# Table of change in volume per atom and distance to the site's neighbours for point defects in crystals that contain zirconium

The table below gives the change in volume per atom and distance to the site's neighbours of 11 point defects in crystals that contain zirconium, calculated with PBEsol in VASP 6.6.1.

```
crystal     crystal structure                                                             defect  change in volume (%)  mean distance to neighbours (Å)
Mg2ZrO4                  Imma                                         La-doped, cell of 28 atoms                   3.6                           2.3035
Zr6CN5                   C2/m                                                           6.67% As                   3.6                           2.4914
Zr2HfTiN4                P2/m                                          S-doped, cell of 32 atoms                   3.1                           2.4227
Zr2Rh                  I4/mcm                                         Au-doped, cell of 24 atoms                   0.8                           2.8264
ZrTiSi4                  F222                                         Hf-doped, cell of 36 atoms                  -0.3                           2.7349
ZrPt3Si4                   Pm  Ta-doped, −3% biaxial strain in the (001) plane, cell of 32 atoms                  -0.6                           2.7152
ZrTi2Pb3O9                 Pm                                         Fe-doped, cell of 30 atoms                  -0.9                           1.9533
LiYZrHf                  P3m1                                                           11.1% Ta                  -1.0                           3.0913
ZrTiPd2Sn2              P-4m2                                                             25% Cu                  -1.6                           2.6501
ZrC                 rock salt                                                           12.5% Ta                  -2.1                           2.2706
ZrTiO4                 Pmc2_1                                                            6.25% P                  -7.8                           2.5887
```

The change in volume per atom and the distance to the site's neighbours of these crystals do not follow each other in any clear way.